### Crystals of four elements and their calculated effective hole mass and effective electron mass

The following values are calculated, not measured: effective hole mass and effective electron mass for 14 crystals of four elements, obtained with r2SCAN+D3(BJ) in VASP. The crystal structures had been relaxed with PBEsol before these calculations. Note that the mean atomic mass column comes from the chemical formula, not from the calculations.

```
crystal      structure  hole mass (mₑ)  mean atomic mass (u)  electron mass (mₑ)
Al2In3As4P          Cm           0.179                 72.91               0.083
Al5GaSb2As4       P3m1           0.225                 62.32               0.107
Al3InSb2As2       Fmm2           0.184                 73.64               0.140
Al2GaSb2As        Imm2           0.167                 73.69               0.170
MgCd2SeS2        I-4m2           0.446                 65.37               0.181
SiGeSn2O8         Cmm2           1.514                 38.84               0.256
AlBAsN          Pmc2_1           0.251                 31.68               0.290
Bi2SeCl2O        P-4m2           0.659                 97.31               0.291
Mg2GeSnO6           R3           1.905                 33.59               0.332
Cs2CdSnCl6      P4/mmm           0.166                 70.96               0.360
Mg2SiGeO6           R3           2.241                 24.53               0.422
La3Al3N2O6          Cm           3.974                 44.41               0.498
Cs2NaGaCl6        R-3m           2.071                 57.12               0.833
Cs2LiGaCl6        R-3m           1.605                 55.52               0.871
```

The effective hole mass ranges from 0.166 mₑ for Cs2CdSnCl6 to 3.974 mₑ for La3Al3N2O6. Crystals with a larger effective electron mass tend to have a larger effective hole mass as well, although the trend is not strict.

An exception is Cs2CdSnCl6: its effective electron mass (0.360 mₑ) is larger than that of MgCd2SeS2 (0.181 mₑ), yet its effective hole mass (0.166 mₑ) is smaller than that of MgCd2SeS2 (0.446 mₑ). Averaged over the 5 crystals that contain oxygen, the effective hole mass is 2.059 mₑ. For the rest of the table the mean is 0.588 mₑ.